## A table of effective electron mass and minimum direct gap for crystals of space group R3c

In this example, VASP and mBJ were used to calculate the effective electron mass and minimum direct gap for 10 crystals of space group R3c, and the results are collected in the table below. For the geometry, the structures were taken as relaxed earlier with PBEsol.

| crystal | electron mass (mₑ) | minimum direct gap (eV) |
|---|---|---|
| Ag3SbO3 | 1.542 | 2.716 |
| LuYO3 | 1.998 | 6.675 |
| AlGaO3 | 0.393 | 5.968 |
| AlInS3 | 0.211 | 2.868 |
| BiFeO3 | 4.481 | 2.419 |
| ScGaO3 | 0.677 | 6.021 |
| ScBiO3 | 0.713 | 4.043 |
| GaInO3 | 0.290 | 3.880 |
| Ag3AsSe3 | 0.530 | 1.395 |
| LuGaO3 | 0.452 | 5.479 |

Within this table, knowing the minimum direct gap of a crystal does not help to predict its effective electron mass in any clear way. Looking down the column, BiFeO3 has the largest effective electron mass in the table (4.481 mₑ), while AlInS3 has the smallest (0.211 mₑ).